## Calculated maximum atomic spin moment and band gap for films that contain oxygen

The table below covers 6 films that contain oxygen. Its columns give the maximum atomic spin moment and band gap. None of these values was measured. They come from HSE06 calculations in the unnamed code. Before these calculations, the structures had been relaxed with r2SCAN.

```
crystal         crystal structure    film  max. spin moment of an atom (μB)  band gap (eV)
CrAg2O2(10-10)              P-3m1   5.0 Å                             2.470           0.00
CrIn2TeO8(010)               Cmmm   6.9 Å                             1.850           2.13
TiRuO4(010)                  Cmmm   6.6 Å                             0.995           1.07
NbVO4(110)                 I4_1md   4.7 Å                             1.484           2.77
NbNiO4(001)                  P2/c   9.9 Å                             0.918           1.89
VO2(100)                     Pnma  13.9 Å                             0.943           0.00
```

In this table, the band gap and the maximum atomic spin moment show no clear relation.